# Net spin moment per atom outside the frozen 4f shells, volume per atom and formation energy across crystals of space group R-3m

Below are net spin moment per atom outside the frozen 4f shells, volume per atom and formation energy of 10 crystals of space group R-3m. None of the values is measured. They were computed in VASP 6.6.1 with PBE. Unlike the other columns, the mean atomic mass is taken from the formula.

```
crystal       net moment per atom, without frozen 4f (μB)  volume per atom (Å³)  formation energy (eV/atom)  mean atomic mass (u)
Pr2Ga2Fe15C3                                        1.379                  12.8                      -0.073                  58.9
TbNi5Sb                                             0.000                  14.3                      -0.366                  82.0
Nd2Al2Fe15                                          1.477                  13.7                      -0.039                  62.1
Dy2FeCu4Ir2                                         0.000                  16.3                      -0.291                 113.3
Dy4HoV2B6                                           0.057                  16.0                      -0.410                  75.5
Dy4Cr3Si6                                           0.000                  22.1                       0.126                  75.0
HoMn12C6                                            0.515                   9.8                      -0.069                  47.2
HoCr12B6                                            0.000                  10.8                      -0.140                  44.9
Sm2V17C3                                            0.000                  14.4                      -0.081                  54.7
Sm2Mn15Ni2                                          0.464                  13.3                       0.030                  65.4
```

The trend is positive. A larger volume per atom usually comes with a higher mean atomic mass. Sm2V17C3 goes against this trend. Its volume per atom is larger than that of Sm2Mn15Ni2, 14.4 Å³ against 13.3 Å³. Yet its mean atomic mass is lower, 54.7 u against 65.4 u. Another departure involves Dy4Cr3Si6 and TbNi5Sb. With 22.1 Å³, Dy4Cr3Si6 exceeds the 14.3 Å³ of TbNi5Sb in volume per atom. The mean atomic mass of Dy4Cr3Si6 still does not follow. At 75.0 u, it is lower than the 82.0 u of TbNi5Sb. Dy2FeCu4Ir2 and Dy4HoV2B6 have nearly the same volume per atom: 16.3 Å³ and 16.0 Å³. Their mean atomic masses differ clearly: 113.3 u and 75.5 u.